Calculated with rigid-ion Morse in LAMMPS 22 Jul 2025, the density and volume per atom of 8 crystals that contain magnesium are collected in the table below. The column of mean atomic mass needs no calculation, since it follows from the formula.

| crystal | density (g/cm³) | volume per atom (Å³) | mean atomic mass (u) |
|---|---|---|---|
| MgZn4O5 (I4/mmm) | 6.6 | 9.148 | 36.58 |
| Mg5Zn3O8 (R3m) | 4.9 | 9.346 | 27.85 |
| Mg2TiGeO6 (R3) | 4.3 | 10.242 | 26.51 |
| MgCr4NiO8 (F-43m) | 4.7 | 10.525 | 29.93 |
| MgCr2O4 (spinel) | 4.3 | 10.554 | 27.47 |
| MgZn3Sn2O8 (R-3m) | 6.1 | 11.328 | 41.85 |
| MgCoO2 (Ama2) | 3.8 | 12.559 | 28.81 |
| Ca2MgZn3O6 (R3) | 4.0 | 13.663 | 33.05 |

Among these crystals, Ca2MgZn3O6 has the largest volume per atom, at 13.663 Å³, while MgZn4O5 has the smallest, at 9.148 Å³. The volume per atom and the density tend to move in opposite directions: crystals with a larger volume per atom mostly show a lower density.

An exception is MgZn3Sn2O8 against Mg2TiGeO6: MgZn3Sn2O8 has the larger volume per atom of the two (11.328 Å³ against 10.242 Å³), yet its density of 6.1 g/cm³ is higher than that of Mg2TiGeO6 (4.3 g/cm³). The higher density of MgZn3Sn2O8 comes from its mean atomic mass of 41.85 u, compared with 26.51 u for Mg2TiGeO6. This outweighs its larger volume per atom.